# Computed effective electron mass and band gap across crystals of two elements

Here are calculated values for 12 crystals of two elements, covering effective electron mass and band gap, obtained with optB88-vdW using CP2K 2026.2. The crystal structures were relaxed beforehand with PBEsol.

```
crystal,electron mass (mₑ),band gap (eV)
HfO2 (P4_2/nmc),0.904,4.78
Si3N4 (P6_3/m),0.500,4.35
ZrO2 (P4_2/nmc),0.786,4.13
HfO2 (P2_1/c),1.259,4.04
ZnF2 (rutile),0.434,3.57
P3N5 (Imm2),0.879,2.75
Ga2O3 (R-3c),0.227,2.69
Ga2O3 (C2/m),0.233,2.25
CaC2 (P-1),0.439,1.49
Li3P (P6/mmm),0.364,1.10
As3N5 (Imm2),0.233,1.03
Sn3N4 (P31c),0.119,0.55
```

On the whole, a larger band gap goes along with a larger effective electron mass in this set. This does not hold for Ga2O3 (R-3c) and Li3P: the band gap of Ga2O3 (R-3c) is larger (2.69 eV compared with 1.10 eV), but its effective electron mass is smaller, 0.227 mₑ against 0.364 mₑ.

Looking at the band gap, the extremes are HfO2 (P4_2/nmc) at 4.78 eV and Sn3N4 at 0.55 eV. Splitting the table, the 5 crystals that contain oxygen come to a mean band gap of 3.58 eV, and the others to 2.12 eV.